Below, 8 crystals of space group I-42d that contain selenium are compared by their elastic constant C33, lattice parameter a and band gap. Every entry is a calculated result, obtained with r2SCAN in VASP.

\begin{tabular}{lrrr}
\hline
crystal & C33 (GPa) & a (Å) & band gap (eV) \\
\hline
Mg2TeSe & 56 & 6.203 & 3.0 \\
GaCuSe2 & 98 & 5.611 & 0.6 \\
GaAgSe2 & 68 & 6.009 & 0.8 \\
AlCuSe2 & 101 & 5.595 & 1.5 \\
Ga2SiSe & 104 & 5.680 & 1.4 \\
Ga2GeSe & 97 & 5.730 & 0.8 \\
Cd2SeS & 68 & 6.011 & 1.2 \\
Be2TeSe & 116 & 5.418 & 2.6 \\
\hline
\end{tabular}

A larger lattice parameter a usually goes together with a lower elastic constant C33 in this table. Ga2SiSe and GaCuSe2 run against this tendency. Ga2SiSe has the larger lattice parameter a (5.680 Å against 5.611 Å), yet its elastic constant C33 is higher (104 GPa against 98 GPa).